The table lists the change in volume per atom and maximum gap near the Fermi level of 12 gallium-doped crystals that contain sulfur. All values come from calculations with PBEsol in VASP.

| crystal | crystal structure | defect | change in volume (%) | max. gap near the Fermi level (eV) |
|---|---|---|---|---|
| Zn2SeS | R3m | Ga-doped, cell of 28 atoms | 1.7 | 1.0 |
| Cd2SeS | P3m1 | Ga-doped, cell of 32 atoms | -0.2 | 0.5 |
| Mg2Cd2Te3S | Pmm2 | Ga-doped, cell of 32 atoms | -0.1 | 1.0 |
| Zn2CdS3 | P3m1 | Ga-doped, cell of 36 atoms | -0.2 | 1.1 |
| Al2CS | P3m1 | Ga-doped, cell of 36 atoms | 0.1 | 1.6 |
| ZnIn2S4 | I4_1/amd | Ga-doped, cell of 28 atoms | 0.9 | 0.8 |
| In2S3 | P6_1 | Ga-doped, cell of 30 atoms | -1.5 | 1.7 |
| PbSO3 | P2_1/m | Ga-doped, cell of 30 atoms | -0.1 | 1.6 |
| CaMgS2 | R-3m | Ga-doped, cell of 28 atoms | 0.5 | 1.5 |
| CdZnS2 | P-4m2 | Ga-doped, cell of 32 atoms | 0.0 | 1.3 |
| MgHgS2 | R3m | Ga-doped, +1.5% biaxial strain in the (0001) plane, cell of 28 atoms | -0.8 | 0.7 |
| Zn3CdSeS3 | R3m | Ga-doped, cell of 32 atoms | 0.0 | 1.3 |

Of all entries, Ga-doped In2S3 has the largest maximum gap near the Fermi level (1.7 eV) and Ga-doped Cd2SeS the smallest maximum gap near the Fermi level (0.5 eV). No clear pattern connects the maximum gaps near the Fermi level in this table with the changes in volume per atom.